## Crystals of space group R-3 that contain tin: band gap, formation energy and lattice parameter a

I calculated the band gap, formation energy and lattice parameter a of 7 crystals of space group R-3 that contain tin with r2SCAN+rVV10. The program used was the unnamed code. The results are collected in the table. The mean atomic mass is not a calculated result. It follows directly from the chemical formula.

| crystal | band gap (eV) | formation energy (eV/atom) | a (Å) | mean atomic mass (u) |
|---|---|---|---|---|
| CaSnO3 | 3.8 | -2.5554 | 5.49 | 41.4 |
| MgSnO3 | 3.5 | -2.3785 | 5.25 | 38.2 |
| La2SnPbO6 | 2.5 | -2.6425 | 6.16 | 70.0 |
| Cd4SiGeSn2O12 | 1.9 | -1.8029 | 5.35 | 49.0 |
| CdSnO3 | 1.8 | -1.7102 | 5.47 | 55.8 |
| Ni5AuSn6 | 0.0 | -0.2236 | 6.93 | 100.2 |
| NiAu5Sn6 | 0.0 | -0.1465 | 7.36 | 146.3 |

The columns for band gap and formation energy show a trend. The formation energy mostly decreases as the band gap increases. The trend does not hold for CaSnO3 and La2SnPbO6. CaSnO3 has a band gap of 3.8 eV, while La2SnPbO6 has 2.5 eV. However, CaSnO3 has a formation energy of -2.5554 eV/atom, which is higher than the -2.6425 eV/atom of La2SnPbO6.